Calculations with PET-OMAD-S in UPET were made for 10 crystals that contain hafnium, and the Debye temperature, Poisson's ratio and minimum optical phonon frequency obtained from them are listed below.

```
crystal	structure	elastic Debye temperature (K)	Poisson's ratio	min. optical phonon at Γ (cm⁻¹)
ZrHfTiN3	Imm2	586	0.2557	151.91
Hf3Ti2Si3	P6_3/mcm	379	0.2572	67.23
HfWMoC3	P3m1	507	0.2864	89.83
Hf2Si4Ge3C3	P3m1	298	0.3715	34.89
Hf8C3N3	C2/m	421	0.2521	85.57
HfRuWC	P-6m2	369	0.3214	38.17
HfTi3CN	Amm2	575	0.2234	111.07
HfV2Si3	Cmmm	378	0.3416	31.06
Hf3Ti4N7	C2/m	606	0.2566	101.95
HfTi3Si2Ge2	Pm	453	0.2516	112.89
```

- The Poisson's ratio ranged from 0.2234 for HfTi3CN to 0.3715 for Hf2Si4Ge3C3.
- Where the minimum optical phonon frequency was higher, the Poisson's ratio was mostly lower.
- This did not hold for ZrHfTiN3 and HfTi3CN. The minimum optical phonon frequency of ZrHfTiN3 was higher (151.91 cm⁻¹ against 111.07 cm⁻¹), while its Poisson's ratio was higher (0.2557 against 0.2234).
- For the 5 crystals that contain titanium, the mean Poisson's ratio was 0.2489. For the rest of the table it was 0.3146.